Values of mean nearest-neighbour distance and Fermi velocity are given for 6 elemental crystals. All were obtained from optB88-vdW calculations performed with SIESTA 5.4.2.

```
crystal  structure  mean nearest-neighbour distance (Å)  mean Fermi velocity (×10⁵ m/s)
Pb             hcp                               3.5349                             9.8
Au             fcc                               2.9388                            13.8
Au             hcp                               2.9369                            13.0
Ti             fcc                               2.8942                             3.5
Pt             bcc                               2.7468                             6.5
Fe             hcp                               2.3998                             3.7
```

- In general, the mean nearest-neighbour distance is larger where the Fermi velocity is higher.
- Au (fcc) departs from this tendency: its Fermi velocity is higher than that of Pb (13.8 ×10⁵ m/s against 9.8 ×10⁵ m/s), yet its mean nearest-neighbour distance is smaller (2.9388 Å against 3.5349 Å).
- The Fermi velocity ranges from 3.5 ×10⁵ m/s for Ti to 13.8 ×10⁵ m/s for Au (fcc).